For 13 crystals that contain cobalt, the density of states near the Fermi level and net spin moment per atom were calculated with vdW-DF2, using SIESTA 5.4.2, and are given in the following table. All calculations use structures relaxed beforehand with PBEsol. Unlike the other columns, the mean atomic mass is obtained from the formula and not from calculation.

```
crystal	structure	DOS within 0.2 eV of the Fermi level (states/eV per atom)	mean atomic mass (u)	net moment per atom (μB)
Co3Sn2S2	R-3m	0.450	68.3	0.1
CoNiB	Ima2	1.031	42.8	0.2
Co3Cu3Sn2	Amm2	0.901	75.6	0.3
Co3Cu3Sb2	Amm2	0.885	76.4	0.3
Co3Cu3Bi2	Amm2	1.026	98.2	0.5
CoNiPd	P3m1	1.165	74.7	0.9
FeCo2Ni4Cu	Pmm2	0.847	59.0	1.0
Co3Ag	P-6m2	0.943	71.2	1.2
MnCo2Si	Heusler	0.286	50.2	1.2
Co2Ni	CdI2 type	0.900	58.9	1.3
Co5Cu	P-62m	0.711	59.7	1.3
Co3Pd	P-6m2	0.969	70.8	1.3
Mn2CoPd	P4/mmm	0.463	68.8	2.3
```

Of all crystals listed, Mn2CoPd has the largest net spin moment per atom (2.3 μB) and Co3Sn2S2 the smallest (0.1 μB). For the crystals in the table, the net spin moment per atom does not follow the density of states near the Fermi level in any evident way. Of the crystals listed, 3 contain palladium. Their mean net spin moment per atom is 1.5 μB, while that of the others is 0.7 μB.